## Elastic constant C33 and elastic constant C11 across a set of crystals of space group R-3 that contain oxygen

I ran SevenNet-0 calculations in SevenNet for 12 crystals of space group R-3 that contain oxygen, and the table gives the resulting elastic constant C33 and elastic constant C11. I took the mean atomic mass directly from the formula, as it did not come out of the calculations.

| crystal | C33 (GPa) | C11 (GPa) | mean atomic mass (u) |
|---|---|---|---|
| Na8HfO6 | 77 | 105.6 | 30.56 |
| TlAgGe2O6 | 84 | 211.3 | 55.35 |
| LaTaSn2O6 | 91 | 96.6 | 65.33 |
| La2SnPbO6 | 97 | 175.4 | 69.97 |
| La2HfPbO6 | 106 | 181.1 | 75.95 |
| GePbB2O6 | 117 | 253.0 | 39.74 |
| La2ZrPbO6 | 118 | 183.0 | 67.22 |
| La3AlO6 | 128 | 197.8 | 53.97 |
| La2TiPbO6 | 136 | 194.5 | 62.89 |
| CaAl2SnO6 | 157 | 278.8 | 30.87 |
| MgCuO3 | 193 | 213.8 | 27.17 |
| ZnGeO3 | 224 | 313.1 | 37.20 |

In terms of elastic constant C11, ZnGeO3 was at the top with 313.1 GPa and LaTaSn2O6 at the bottom with 96.6 GPa. There was a general tendency for a higher elastic constant C11 to go with a higher elastic constant C33. TlAgGe2O6 and La2HfPbO6 did not fit this. The elastic constant C11 of TlAgGe2O6 was higher (211.3 GPa against 181.1 GPa), but its elastic constant C33 was lower, 84 GPa against 106 GPa. A close pair in elastic constant C11 was TlAgGe2O6 and MgCuO3, at 211.3 GPa and 213.8 GPa. Their elastic constant C33 was not close at all: 84 GPa and 193 GPa. Calculations of this kind did not show whether all of these crystals can be made, and some of them exist only on paper.